For 7 crystals of space group Pmmm, we calculated the density, mean nearest-neighbour distance and formation energy with MACE-MPA-0, using MACE 0.3.16. The results are collected in the table below. The mean atomic mass listed alongside is simply derived from each formula.

```
crystal     density (g/cm³)  mean atomic mass (u)  mean nearest-neighbour distance (Å)  formation energy (eV/atom)
BaSrZrTiO6            5.510                  46.0                               2.1876                     −3.2943
Zr2HfSiO8             5.999                  43.1                               1.9859                     −3.1877
Zr2HfGeO8             6.297                  46.8                               2.0347                     −3.0500
ZrHf3S8               6.086                  73.6                               2.6360                     −1.2679
Zn4Ni2PdPt           10.550                  85.1                               2.5815                     −0.3944
CuPbSO                7.115                  79.7                               2.3263                     −0.3848
Fe2CoNi               8.293                  57.3                               2.5233                      0.0048
```

As a rule, though not a strict one, the mean nearest-neighbour distance increases along with the mean atomic mass. Compare Zr2HfGeO8 and BaSrZrTiO6. Zr2HfGeO8 has the higher mean atomic mass, 46.8 u against 46.0 u, yet the mean nearest-neighbour distance of Zr2HfGeO8, at 2.0347 Å, is smaller than the 2.1876 Å of BaSrZrTiO6.